I computed the distance to the site's neighbours and density of states near the Fermi level of 12 bismuth-doped crystals at the rev-vdW-DF2 level with Quantum ESPRESSO, and the table below summarizes the values.

| crystal | crystal structure | defect | mean distance to neighbours (Å) | DOS within 0.4 eV of the Fermi level (states/eV per atom) |
|---|---|---|---|---|
| SnO | P4/nmm | Bi-doped, cell of 32 atoms | 2.26 | 0.1 |
| TaMoSe4 | P-6m2 | Bi-doped, cell of 24 atoms | 2.79 | 0.3 |
| Pt5Se7S3 | P3m1 | Bi-doped, cell of 45 atoms | 2.73 | 0.3 |
| ZnSiAsP | R3m | Bi-doped, cell of 28 atoms | 2.75 | 0.3 |
| TiMo3Te5Se3 | P3m1 | Bi-doped, cell of 36 atoms | 2.90 | 0.3 |
| TaWSe3S | P3m1 | Bi-doped, cell of 24 atoms | 2.99 | 0.4 |
| TaW3S8 | Pmm2 | Bi-doped, cell of 24 atoms | 2.65 | 0.4 |
| NbWMo2Se8 | P-6m2 | Bi-doped, cell of 36 atoms | 2.89 | 0.4 |
| HfTiSe4 | P-3m1 | Bi-doped, cell of 24 atoms | 2.82 | 0.4 |
| NbWTe4 | P-6m2 | Bi-doped, cell of 24 atoms | 3.01 | 0.5 |
| TiTe2 | CdI2 type | Bi-doped, cell of 27 atoms | 2.90 | 0.6 |
| TaTeSe | P-6m2 | Bi-doped, cell of 24 atoms | 3.07 | 0.7 |

In general, the density of states near the Fermi level is higher where the distance to the site's neighbours is larger, though not in every case. This does not hold for Bi-doped TiMo3Te5Se3 and Bi-doped TaW3S8. Although the distance to the site's neighbours of Bi-doped TiMo3Te5Se3 is larger (2.90 Å compared with 2.65 Å), its density of states near the Fermi level of 0.3 states/eV per atom is lower than the 0.4 states/eV per atom of Bi-doped TaW3S8. I find a mean distance to the site's neighbours of 2.97 Å for the 4 crystals that contain tellurium, and 2.73 Å for the rest. The distance to the site's neighbours ranges from 2.26 Å for Bi-doped SnO to 3.07 Å for Bi-doped TaTeSe.